For 14 sheets that contain sulfur we calculated the mean nearest-neighbour distance, layer spacing, energy above the bulk and minimum direct gap with LDA, using VASP 6.6.1, and the results are collected in the table below.

```
crystal	form	mean nearest-neighbour distance (Å)	layer spacing (Å)	energy above the bulk (J/m²)	minimum direct gap (eV)
GaS	3 layers	2.31	7.634	0.1	2.10
WS2	4 layers	2.39	6.067	0.2	1.74
SnS2	2 layers	2.56	5.698	0.2	1.66
WMoSeS3	2 layers	2.40	6.165	0.2	1.40
HfSeS	2 layers	2.55	5.848	0.2	1.38
PtSnS4	2 layers	2.40	5.183	0.2	1.28
Sn3Se2S4	2 layers	2.59	5.777	0.2	1.10
ZrSeS	2 layers	2.58	5.727	0.2	1.09
PtS2	3 layers	2.37	4.585	0.3	1.02
Sb2S3	2 layers	2.50	8.819	0.2	0.88
PtSeS	2 layers	2.42	4.731	0.4	0.84
Bi2Te2S	2 layers	2.98	9.715	0.3	0.56
BiSbS3	2 layers	2.72	8.945	0.2	0.44
SnBiSbS4	2 layers	2.75	12.276	0.2	0.36
```

The largest minimum direct gap in the table belongs to GaS, at 2.10 eV, while SnBiSbS4 has the smallest, at 0.36 eV. There is a general tendency for the mean nearest-neighbour distance to be smaller where the minimum direct gap is larger.

A counterexample is SnS2, whose minimum direct gap (1.66 eV) is larger than that of PtS2 (1.02 eV) but whose mean nearest-neighbour distance (2.56 Å) is larger than the value for PtS2 (2.37 Å). For the 3 crystals that contain bismuth, the mean minimum direct gap comes to 0.45 eV, and for the rest it comes to 1.32 eV.